### Density and density of states near the Fermi level for crystals of space group P4/nmm, as calculated

Calculations with PBE+D3(BJ) in VASP 6.6.1 give the density and density of states near the Fermi level for the 7 crystals of space group P4/nmm in the table below. The mean atomic mass column is read off the formula of each crystal and was not calculated.

```
crystal  density (g/cm³)  DOS within 0.2 eV of the Fermi level (states/eV per atom)  mean atomic mass (u)
CuSnO2              6.18                                                       0.38                    54
Bi2Te              10.09                                                       0.60                   182
In2BiF              7.45                                                       0.27                   114
As2Te               6.28                                                       0.30                    92
CoSe                6.78                                                       1.14                    69
WSe3                5.31                                                       0.34                   105
Sb2Te               7.39                                                       0.51                   124
```

- On the whole, the density is higher where the mean atomic mass is higher, although this is a tendency and not a strict rule.
- WSe3 and CoSe go against the tendency. Although the mean atomic mass of WSe3 is higher (105 u versus 69 u), its density is lower than that of CoSe (5.31 g/cm³ versus 6.78 g/cm³).
- Density is mean atomic mass over volume per atom. In WSe3 the atoms are heavier than in CoSe, but they are also spread out more, 32.9 Å³ versus 16.9 Å³ per atom, and that is what makes WSe3 the less dense crystal.
- The density ranges from 5.31 g/cm³ for WSe3 up to 10.09 g/cm³ for Bi2Te.
- The series As2Te 6.28 g/cm³, Sb2Te 7.39 g/cm³, Bi2Te 10.09 g/cm³ differs in one element only, taken from successive rows of one group. The density rises at every step.